# Values of maximum atomic spin moment, density of states near the Fermi level and work function for films with (11-20) faces

The 7 films with (11-20) faces below are listed with their maximum atomic spin moment, density of states near the Fermi level and work function, computed by WC in SIESTA. Before the calculations reported here, each structure was relaxed using PBEsol.

```
crystal,crystal structure,film,max. spin moment of an atom (μB),DOS within 0.2 eV of the Fermi level (states/eV per atom),work function (eV)
CrCdSe2(11-20),R3m,8.3 Å,4.005,0.2,4.937
CrPtTe2(11-20),P-3m1,4.2 Å,3.227,0.5,4.477
Mn2BiAs(11-20),P-6m2,5.7 Å,3.566,0.6,4.219
CoCu(11-20),WC type,7.4 Å,1.818,1.1,4.332
MnZnO2(11-20),P-6m2,3.6 Å,4.543,0.2,3.187
CoAg(11-20),WC type,8.0 Å,1.809,1.1,4.057
FePt(11-20),R-3m,8.1 Å,3.168,0.9,4.635
```

Within this set, the density of states near the Fermi level gives no useful indication of the work function. Extremes of work function: maximum 4.937 eV (CrCdSe2(11-20)), minimum 3.187 eV (MnZnO2(11-20)).